We calculated the density and volume per atom of 17 crystals that contain gallium. The method was PET-MAD-S 1.6+D3(BJ), and the program was UPET. The calculations do not give the mean atomic mass. We obtain it from the formula.

| crystal | density (g/cm³) | mean atomic mass (u) | volume per atom (Å³) |
|---|---|---|---|
| AlGaAg2Te4 (I-4) | 5.7 | 102.86 | 30.151 |
| GaInTeSe (P3m1) | 5.5 | 97.78 | 29.771 |
| GaIn4As5 (Cm) | 5.6 | 90.36 | 26.902 |
| AlGaTe2 (P3m1) | 4.8 | 87.98 | 30.630 |
| Ga2InAs3 (P3m1) | 5.5 | 79.84 | 24.312 |
| AlGaIn2As4 (P-42m) | 5.2 | 78.25 | 25.132 |
| Ga5InSe6 (Cm) | 5.2 | 78.11 | 25.153 |
| GaInSeS (Cm) | 4.8 | 73.89 | 25.348 |
| Al2Ga4SbAs4P (C2) | 4.7 | 65.44 | 23.006 |
| Al2Ga4As3P3 (P1) | 4.2 | 54.21 | 21.246 |
| ZnGaPS (R3m) | 4.2 | 49.53 | 19.654 |
| Ga3InO6 (R3) | 6.8 | 42.00 | 10.272 |
| ScAlGaInN4 (Pm) | 5.1 | 39.06 | 12.620 |
| Al2GaP3 (C222) | 3.0 | 36.10 | 20.149 |
| Al3Ga2InN6 (P3m1) | 5.1 | 34.94 | 11.453 |
| AlGa3O6 (Cm) | 5.5 | 33.21 | 10.096 |
| Al5GaN6 (Cm) | 3.8 | 24.06 | 10.471 |

In most cases, a crystal with a higher mean atomic mass also has a larger volume per atom. This is a tendency, not a law. GaInSeS and Ga2InAs3 are a counterexample. With 79.84 u against 73.89 u, Ga2InAs3 has the higher mean atomic mass. But its volume per atom is smaller: 24.312 Å³, against 25.348 Å³ for GaInSeS. The same happens with GaInTeSe and AlGaTe2. Here GaInTeSe has the higher mean atomic mass (97.78 u, while AlGaTe2 has 87.98 u). Still, GaInTeSe has the smaller volume per atom: 29.771 Å³ against 30.630 Å³.